Calculations with PBE+U in VASP gave the volume per atom and maximum atomic spin moment of 9 crystals of four elements. The table shows the results. Unlike the other columns, the mean atomic mass is not computed. It is fixed by the formula.

```
crystal                volume per atom (Å³)  max. spin moment of an atom (μB)  mean atomic mass (u)
Mg2V2FeO8 (Cmce)                      11.66                               3.7                    26
NaMn2InTe4 (I-42m)                    36.41                               4.5                    95
Gd2Ga2Fe15C3 (R-3m)                   12.48                               7.0                    60
BaV3FeO10 (P-1)                       14.23                               4.2                    34
Fe4B3SbO10 (Cm)                       11.61                               3.8                    30
Cs3FeCo2F9 (P6_3/mmc)                 16.67                               3.8                    50
KEuCr4As4 (P4/mmm)                    21.57                               6.7                    70
Li4CoTeO6 (C2)                         9.62                               2.7                    26
CsMgFeF6 (Imma)                       16.09                               4.4                    36
```

- In most cases, a larger maximum atomic spin moment comes with a higher mean atomic mass.
- Gd2Ga2Fe15C3 and NaMn2InTe4 break the pattern. The maximum atomic spin moment is 7.0 μB for Gd2Ga2Fe15C3 and 4.5 μB for NaMn2InTe4. The mean atomic mass is 60 u for Gd2Ga2Fe15C3 and 95 u for NaMn2InTe4, so that of Gd2Ga2Fe15C3 is lower.
- The smallest maximum atomic spin moment belongs to Li4CoTeO6 (2.7 μB). The largest belongs to Gd2Ga2Fe15C3 (7.0 μB).
- We can split the table in two. The 4 crystals that contain oxygen average 3.6 μB in maximum atomic spin moment. The others average 5.3 μB.